This table contains 16 crystals that contain silver. For each, the longitudinal speed of sound and elastic constant C12 were calculated with LDA in CP2K 2026.2.

\begin{tabular}{lrr}
\hline
crystal & longitudinal speed of sound (km/s) & C12 (GPa) \\
\hline
Zn2GaAgS4 (I-42m) & 5.180 & 71.69 \\
ZnCuAgGeS4 (I-4) & 5.112 & 71.92 \\
AlGaAg2S4 (I-4) & 4.937 & 72.39 \\
AlCuAg (P3m1) & 4.881 & 108.16 \\
AgGaS2 (I-42d) & 4.739 & 72.50 \\
GaCd2AgS4 (I-42m) & 4.458 & 63.69 \\
AlGaAg2Se4 (I-4) & 4.127 & 59.86 \\
YInAg2S4 (I-4) & 4.056 & 60.40 \\
Al2CuAgTe4 (I-42m) & 3.996 & 49.21 \\
GaCd2AgSe4 (I-42m) & 3.829 & 54.21 \\
Ag3Hg (Cu3Au type) & 3.620 & 114.53 \\
GaAgTe2 (I-42d) & 3.616 & 45.76 \\
YInAg2Se4 (I-4) & 3.498 & 53.63 \\
Ag2HgSnSe4 (I-42m) & 3.444 & 53.54 \\
Ag2HgSiTe4 (I-42m) & 3.345 & 44.89 \\
TlAgSe2 (I-42d) & 3.230 & 50.37 \\
\hline
\end{tabular}

In most cases, a higher longitudinal speed of sound goes with a higher elastic constant C12. Compared with Ag3Hg, Zn2GaAgS4 has a higher longitudinal speed of sound (5.180 km/s against 3.620 km/s) but an elastic constant C12 that is lower (71.69 GPa against 114.53 GPa). This pair runs against the tendency. The comparison of Al2CuAgTe4 with YInAg2Se4 gives a further exception. Although the longitudinal speed of sound of Al2CuAgTe4 is higher (3.996 km/s against 3.498 km/s), its elastic constant C12 is lower than that of YInAg2Se4 (49.21 GPa against 53.63 GPa). Zn2GaAgS4 shows the highest longitudinal speed of sound in the table, 5.180 km/s. The lowest longitudinal speed of sound, 3.230 km/s, belongs to TlAgSe2.

Whether each of these crystals can be made is not settled by such calculations, and some of them exist only on paper.